### Distance to the site's neighbours and maximum gap near the Fermi level of antimony-doped crystals

So what's in the table: 11 antimony-doped crystals, with distance to the site's neighbours and maximum gap near the Fermi level for each, worked out using PBE in VASP.

| crystal | crystal structure | defect | mean distance to neighbours (Å) | max. gap near the Fermi level (eV) |
|---|---|---|---|---|
| InP | zinc blende | Sb-doped, cell of 32 atoms | 2.783 | 0.3 |
| AlGa4As4P | R3m | Sb-doped, cell of 30 atoms | 2.615 | 0.3 |
| Al3Ga3As2P4 | Pmm2 | Sb-doped, cell of 24 atoms | 2.598 | 1.1 |
| GaP | zinc blende | Sb-doped, cell of 32 atoms | 2.592 | 1.2 |
| MgZnO2 | Amm2 | Sb-doped, cell of 24 atoms | 2.307 | 0.6 |
| TiMnO3 | R-3 | Sb-doped, cell of 40 atoms | 2.148 | 0.5 |
| Si3GeC4 | P-43m | Sb-doped, cell of 32 atoms | 2.099 | 1.6 |
| Si3GeSn2N8 | Pm | Sb-doped, cell of 28 atoms | 2.064 | 1.0 |
| Ti5SiN8 | I-4 | Sb-doped, cell of 28 atoms | 2.063 | 1.1 |
| Si3GeO8 | Cmmm | Sb-doped, cell of 24 atoms | 2.056 | 1.7 |
| SiO2 | C2 | Sb-doped, cell of 24 atoms | 1.999 | 3.4 |

Distance to the site's neighbours and maximum gap near the Fermi level mostly pull in opposite directions in this table. One exception is Sb-doped Al3Ga3As2P4 against Sb-doped TiMnO3: Sb-doped Al3Ga3As2P4 has the larger distance to the site's neighbours (2.598 Å versus 2.148 Å), but its maximum gap near the Fermi level is larger, 1.1 eV versus 0.5 eV. Sb-doped GaP and Sb-doped Si3GeSn2N8 don't follow it either: Sb-doped GaP has the larger distance to the site's neighbours, 2.592 Å to 2.064 Å for Sb-doped Si3GeSn2N8, but a maximum gap near the Fermi level of 1.2 eV, which is larger than the 1.0 eV of Sb-doped Si3GeSn2N8. Sb-doped InP has the largest distance to the site's neighbours here, 2.783 Å. At the other end is Sb-doped SiO2, with 1.999 Å. The 4 crystals that contain phosphorus have a mean distance to the site's neighbours of 2.647 Å, the rest 2.105 Å.